Below are 17 crystals that contain oxygen with their maximum atomic spin moment, formation energy and volume per atom, as calculated using VASP with PBE+U.

| crystal | structure | max. spin moment of an atom (μB) | formation energy (eV/atom) | volume per atom (Å³) |
|---|---|---|---|---|
| Li2VCo3O8 | R-3m | 0.0 | -1.827 | 9.5 |
| TaCr3O8 | Pc | 2.9 | -2.415 | 10.8 |
| Sc2MnO4 | P4/ncc | 3.6 | -3.131 | 11.7 |
| Na2V3CoO8 | R3c | 2.7 | -2.206 | 11.8 |
| MgHfNiO4 | P4_122 | 1.8 | -2.935 | 11.8 |
| NaVNiO4 | Cmcm | 1.8 | -2.031 | 12.1 |
| Mn2NiP2O8 | P2_1/c | 4.6 | -2.390 | 12.2 |
| Nb2MnCd2O8 | C2/c | 4.6 | -2.397 | 13.1 |
| LiCoSi2O6 | Cc | 3.1 | -2.618 | 13.2 |
| MnAg4SeO6 | C2/c | 3.9 | -0.838 | 13.5 |
| Nb5VCr3O21 | Cm | 2.8 | -2.603 | 13.6 |
| Sr2V2CrO9 | Cc | 1.1 | -2.643 | 13.7 |
| VMn2SbO6 | P-1 | 4.6 | -2.134 | 14.3 |
| Ba4Cr2Co2O9 | Fmm2 | 2.9 | -2.424 | 15.3 |
| Ba3YFeO6 | R-3c | 4.2 | -2.958 | 16.6 |
| Cs2MnSe2O6 | R-3m | 4.7 | -1.749 | 19.0 |
| K6TiVO7 | Pc | 0.9 | -2.342 | 19.7 |

In this set, knowing the formation energy of a crystal says little about its maximum atomic spin moment.